Using VASP at the PBEsol level, I obtained the density of states near the Fermi level and Debye temperature for 12 crystals that contain lead, as tabulated below.

| crystal | DOS within 0.2 eV of the Fermi level (states/eV per atom) | elastic Debye temperature (K) |
|---|---|---|
| Ac2ZnPb (Heusler) | 0.96 | 135.60 |
| YCdPb (half-Heusler) | 0.64 | 103.50 |
| PtPb2 (fluorite) | 0.49 | 125.64 |
| NaPb (P4/mmm) | 0.44 | 159.88 |
| SiPb2 (fluorite) | 0.42 | 95.31 |
| RhPb (P6/mmm) | 0.36 | 264.03 |
| CdCu2Pb (Heusler) | 0.31 | 34.51 |
| Sc3PbB (Pm-3m) | 0.28 | 418.21 |
| Li2CuPb (F-43m) | 0.26 | 257.44 |
| TiNbPb2O6 (P4/mmm) | 0.24 | 433.58 |
| NaPbO2 (P4/mmm) | 0.18 | 368.28 |
| Ge2PbC3 (P3m1) | 0.18 | 502.17 |

I observe a tendency for the density of states near the Fermi level to decrease as the Debye temperature increases, with some exceptions. Compare Ac2ZnPb and CdCu2Pb. The Debye temperature of Ac2ZnPb is higher (135.60 K against 34.51 K), but its density of states near the Fermi level is higher (0.96 states/eV per atom against 0.31 states/eV per atom), contrary to the tendency.